Calculated substitution energy and maximum gap near the Fermi level for a set of point defects in crystals that contain phosphorus

The table below lists the substitution energy and maximum gap near the Fermi level of 9 point defects in crystals that contain phosphorus. All values were calculated with PBE in Quantum ESPRESSO.

<table>
<tr><th>crystal</th><th>crystal structure</th><th>defect</th><th>substitution energy (eV)</th><th>max. gap near the Fermi level (eV)</th></tr>
<tr><td>AlGa3P4</td><td>Amm2</td><td>Ge-doped, cell of 32 atoms</td><td>1.633</td><td>1.039</td></tr>
<tr><td>Li2Zn2AsP</td><td>R3m</td><td>S-doped, +1.2% biaxial strain in the (0001) plane, cell of 24 atoms</td><td>0.179</td><td>0.580</td></tr>
<tr><td>AlInP2</td><td>P-4m2</td><td>Mg-doped, cell of 32 atoms</td><td>0.921</td><td>1.514</td></tr>
<tr><td>AlGa4In3P8</td><td>Pm</td><td>Zn-doped, cell of 32 atoms</td><td>0.917</td><td>1.031</td></tr>
<tr><td>Al4P3N</td><td>P-43m</td><td>C-doped, cell of 32 atoms</td><td>1.973</td><td>0.466</td></tr>
<tr><td>Ga3InP4</td><td>R3m</td><td>Sb-doped, cell of 32 atoms</td><td>0.894</td><td>0.629</td></tr>
<tr><td>Al5InP6</td><td>Cm</td><td>Ga-doped, cell of 24 atoms</td><td>0.457</td><td>1.670</td></tr>
<tr><td>Al3GaAsP3</td><td>Pmm2</td><td>Hg-doped, cell of 32 atoms</td><td>2.028</td><td>1.258</td></tr>
<tr><td>Al2GaInP4</td><td>P-42m</td><td>Sn-doped, cell of 32 atoms</td><td>1.293</td><td>1.436</td></tr>
</table>

- The substitution energy ranges from 0.179 eV for S-doped Li2Zn2AsP to 2.028 eV for Hg-doped Al3GaAsP3.
- The values given here reveal no systematic dependence of the maximum gap near the Fermi level on the substitution energy.
- On average, the substitution energy is 0.896 eV for the 5 crystals that contain indium and 1.453 eV for the others.

All defects considered are neutral, with energies given relative to the pure elements as the source and sink of atoms.